# Point defects in crystals that contain lithium: calculated defect formation energy and gap between filled and empty levels

The table lists the defect formation energy and gap between filled and empty levels of 11 point defects in crystals that contain lithium, as calculated with r2SCAN in GPAW 26.7.0.

```
crystal     crystal structure                                            defect  defect formation energy (eV)  gap between filled and empty levels (eV)
Li2In2SeS3                 C2  Se-on-S antisite (site 2 of 2), cell of 48 atoms                          0.24                                     2.476
Li2Cu2TeSe               P4mm               Te-on-Se antisite, cell of 24 atoms                          0.44                                     1.037
LiC                      Immm                 Li interstitial, cell of 33 atoms                          0.65                                     0.000
Rb2Li2SeS              P2_1/m                 Se interstitial, cell of 25 atoms                          1.04                                     3.009
Li2S             antifluorite                      Li vacancy, cell of 47 atoms                          1.39                                     0.000
LiHS                   Pmc2_1         S vacancy (site 1 of 2), cell of 23 atoms                          2.52                                     4.318
Li2PtH4                I4/mmm                      Pt vacancy, cell of 27 atoms                          3.00                                     1.605
Li2GePbS4               I-42m                      Li vacancy, cell of 31 atoms                          3.56                                     0.000
KLi2PS4                 I-42m                 S-on-P antisite, cell of 32 atoms                          3.79                                     0.228
Li6VCl8                 Fm-3m        Cl vacancy (5-fold site), cell of 29 atoms                          4.47                                     1.426
LiBr                 wurtzite                 Br interstitial, cell of 37 atoms                          5.13                                     0.959
```

The highest defect formation energy in the table is found for the Br interstitial in LiBr (5.13 eV), the lowest for the Se-on-S antisite in Li2In2SeS3 (0.24 eV). The values show no evident connection between the defect formation energy and the gap between filled and empty levels. Among the crystals, 3 contain selenium. Their mean defect formation energy is 0.57 eV, against 3.06 eV for the remainder.

The energies listed are those of neutral defects, with the atoms added or removed taken from or given to the pure elements.